This data set lists the density of states near the Fermi level and maximum atomic spin moment of 6 point defects in crystals that contain germanium. All values were calculated with r2SCAN+rVV10 in the unnamed code. The crystal structures had been relaxed beforehand with r2SCAN, not with the method used for these calculations.

| crystal | crystal structure | defect | DOS within 0.4 eV of the Fermi level (states/eV per atom) | max. spin moment of an atom (μB) |
|---|---|---|---|---|
| Co9Ge4B2 | I-42m | B vacancy, cell of 29 atoms | 0.65 | 1.4 |
| FeGe2 | I4/mcm | Co-doped, cell of 24 atoms | 0.43 | 2.0 |
| Fe6Ge2B | P-62m | Sb-doped, cell of 27 atoms | 0.46 | 2.6 |
| MnGaGe | P4/nmm | Al-doped, cell of 24 atoms | 0.43 | 2.8 |
| Ni8Ge | I4/mmm | Fe-doped, cell of 27 atoms | 0.99 | 3.1 |
| Mn6ZnGeN2 | P4/mmm | Zn-on-Ge antisite, cell of 40 atoms | 0.49 | 3.3 |

The largest maximum atomic spin moment in the table belongs to the Zn-on-Ge antisite in Mn6ZnGeN2 (3.3 μB), and the smallest to the B vacancy in Co9Ge4B2 (1.4 μB). Sorting by maximum atomic spin moment does not bring the values of density of states near the Fermi level into any recognisable order.